**Table of formation energy and band gap: crystals that contain magnesium**

The table lists formation energy and band gap for 10 crystals that contain magnesium, calculated with PBEsol in VASP. The column of mean atomic mass follows directly from each formula.

| crystal | structure | formation energy (eV/atom) | band gap (eV) | mean atomic mass (u) |
|---|---|---|---|---|
| MgGe3O4 | P2_1/m | −1.51 | 1.14 | 38.27 |
| Mg4HgS5 | R3m | −1.16 | 1.29 | 45.81 |
| Mg2Pd | P6_222 | −0.51 | 0.00 | 51.68 |
| MgZn2 | Cmcm | −0.05 | 0.00 | 51.69 |
| Mg2Bi2O7 | C2/m | −1.45 | 0.50 | 52.60 |
| Li2Mg2BiAs | Pmm2 | −0.53 | 0.00 | 57.73 |
| Mg3Hg2SeS4 | R3m | −0.89 | 0.21 | 68.13 |
| MgSiSb2 | P4/mmm | 0.16 | 0.00 | 73.98 |
| Mg3ZnHg2Se6 | P1 | −0.77 | 0.93 | 84.44 |
| Mg2Cd4Te5Se | Cm | −0.55 | 0.98 | 101.27 |

The formation energy is mostly lower where the band gap is larger. Mg2Cd4Te5Se and Mg2Bi2O7 break the pattern. The band gap of Mg2Cd4Te5Se is larger (0.98 eV against 0.50 eV), but its formation energy is higher (−0.55 eV/atom against −1.45 eV/atom).